# Data set of densities of states near the Fermi level for crystals that contain iridium

Here you will find calculated values of the densities of states near the Fermi level for 10 crystals that contain iridium. The calculations were done with PBE in Quantum ESPRESSO 7.5. The geometries were not relaxed with the method used for the values here, but with PBEsol. The mean atomic mass in the table is not a result of the calculations. It follows directly from the chemical formula.

```
crystal            mean atomic mass (u)  DOS within 0.2 eV of the Fermi level (states/eV per atom)
YScIr4 (F-43m)                      150                                                      0.620
CuIr (P3m1)                         128                                                      0.828
Co2Ir2Ru (I4/mmm)                   121                                                      1.075
AlIr2Si2 (P-3m1)                     94                                                      0.207
SrIrPb2O6 (Fm-3m)                    79                                                      0.603
Al2CoIr (P2_1)                       76                                                      0.600
TiIrSi2 (P2_1/m)                     74                                                      0.538
ZrNb2IrSi4 (Pm)                      73                                                      0.561
IrRuSi4 (R-3m)                       68                                                      0.404
RhIrO4 (Cmmm)                        60                                                      0.517
```

The density of states near the Fermi level ranges from 0.207 states/eV per atom for AlIr2Si2 to 1.075 states/eV per atom for Co2Ir2Ru. There is a tendency, with some exceptions, for the density of states near the Fermi level to be higher in crystals where the mean atomic mass is higher.

Compare AlIr2Si2 with ZrNb2IrSi4. Although AlIr2Si2 has the higher mean atomic mass (94 u, against 73 u for ZrNb2IrSi4), its density of states near the Fermi level of 0.207 states/eV per atom is lower than the 0.561 states/eV per atom of ZrNb2IrSi4. For the 4 crystals in the table that contain silicon, the density of states near the Fermi level averages 0.428 states/eV per atom, while the remaining crystals average 0.707 states/eV per atom.